## Crystals that contain chlorine: calculated Poisson's ratio and density

In the table, calculated values of the Poisson's ratio and density are given for 15 crystals that contain chlorine. The calculations were performed with UPET 0.3.1 at the PET-MAD-S 1.6 level.

```
crystal,structure,Poisson's ratio,density (g/cm³)
LiBiPCl,Pmn2_1,0.2266,4.87
NaAgCl2,R-3m,0.3565,3.83
Cs2TeICl5,I4mm,0.2710,3.63
Cs2ScAgCl6,P4/mmm,0.2635,3.54
Na2InBr2Cl,P3m1,0.2908,3.51
Li4AgBr2Cl3,Immm,0.3129,3.43
Rb4PdPtCl8,I4/mmm,0.2882,3.41
CsSrBr2Cl,Pm,0.2906,3.41
Cs2NaAlCl6,Fm-3m,0.2402,3.22
YBi3Cl12,Im-3m,0.3449,3.05
Cs2Rb2PCl,R-3m,0.2763,3.04
Ca2SbCl,P3m1,0.3944,2.89
Na5LiBr2Cl4,C2,0.2624,2.59
LiCl,rock salt,0.2319,2.10
K5PS4Cl2,Amm2,0.3207,1.93
```

No systematic dependence of the Poisson's ratio on the density can be discerned from these data.